Change in volume per atom and distance to the site's neighbours for point defects in crystals that contain germanium

Calculated values of change in volume per atom and distance to the site's neighbours are given below for 19 point defects in crystals that contain germanium. All calculations used rev-vdW-DF2 and were run in Quantum ESPRESSO.

```
crystal	crystal structure	defect	change in volume (%)	mean distance to neighbours (Å)
ScGe2SbTe5	P3m1	25% Tl	2.7	3.3714
GeSb2Te3Se	Pm	I-doped, cell of 28 atoms	2.6	3.0474
GeBi2Te2Se2	R3m	I-doped, cell of 28 atoms	2.0	3.3027
Ge4Se3S	Pm	12.5% Sb	1.8	2.8107
InGe2BiSe5	P3m1	25% Sb	1.0	2.8019
ScGe2SbSe5	P3m1	5% Cl	0.6	2.6658
GeBiSbS4	R3m	Pb-doped, cell of 28 atoms	0.6	2.9174
Ge2SbAsTe5	P3m1	5% I	0.5	3.2123
Ge2SeS	Pmn2_1	25% Cl	0.1	2.8209
Ge4TeSe2S	Pm	12.5% Sb	-0.2	2.7583
GeSnSe2	Pmn2_1	25% Bi	-0.5	2.8836
GeS	Pnma	12.5% Al	-0.7	2.3902
ScInGe2Te5	P3m1	20% Sb	-1.1	2.7129
GeSnTeSe	Pmn2_1	25% Bi, −3% biaxial strain in the (010) plane	-1.1	2.9838
La2GeI2	R-3m	25% Te	-1.2	3.1385
ScGe2BiTe5	R3m	25% Al	-1.3	2.7526
GeBi2Te4	R-3m	Sb-doped, cell of 28 atoms	-1.4	3.0709
GeSnSb4Te8	R-3m	12.5% As	-4.5	2.8971
Ge2BiSbTe5	P3m1	20% As	-5.7	2.8347
```

The change in volume per atom and the distance to the site's neighbours do not appear to be related in any consistent way here. Of the crystals listed, ScGe2SbTe5 with 25% Tl has the largest distance to the site's neighbours (3.3714 Å) and GeS with 12.5% Al the smallest (2.3902 Å).